None of the values below were measured. The minimum direct gap and effective hole mass of these 12 crystals of three elements were calculated with PW91 in SIESTA. Structural relaxation was done beforehand, with PBE. Of all the numbers in the table, only the mean atomic mass is fixed by the formula instead of calculated.

| crystal | minimum direct gap (eV) | hole mass (mₑ) | mean atomic mass (u) |
|---|---|---|---|
| K3SbTe4 (R3c) | 0.361 | 0.9 | 93.68 |
| Si4GeSn (Imm2) | 0.365 | 0.1 | 50.61 |
| CsKTe3 (Cmc2_1) | 0.482 | 0.9 | 110.96 |
| Tl3SbTe3 (R3m) | 0.687 | 0.8 | 159.67 |
| ZnSiN2 (R3m) | 0.702 | 0.6 | 30.37 |
| HfGe3O8 (Pmmm) | 0.832 | 1.7 | 43.70 |
| Hf3GeO8 (Pmmm) | 1.219 | 2.1 | 61.34 |
| Pb2SeS (R3m) | 1.231 | 0.6 | 131.36 |
| Ti3GeO8 (Pmmm) | 1.234 | 2.1 | 28.69 |
| HfGeO4 (Cmmm) | 1.276 | 1.7 | 52.52 |
| AlGa3O6 (Cm) | 2.415 | 3.4 | 33.21 |
| Zr3HfO8 (Pmmm) | 3.461 | 2.0 | 48.35 |

Looking at effective hole mass alone, AlGa3O6 leads with 3.4 mₑ, and Si4GeSn trails with 0.1 mₑ. As a rule, effective hole mass and minimum direct gap rise together in this table. K3SbTe4 and ZnSiN2 go against this tendency. K3SbTe4 has the larger effective hole mass (0.9 mₑ against 0.6 mₑ), yet its minimum direct gap is smaller than that of ZnSiN2: 0.361 eV compared with 0.702 eV. Among the 6 crystals that contain oxygen, the mean effective hole mass is 2.2 mₑ. For all the others it is 0.7 mₑ.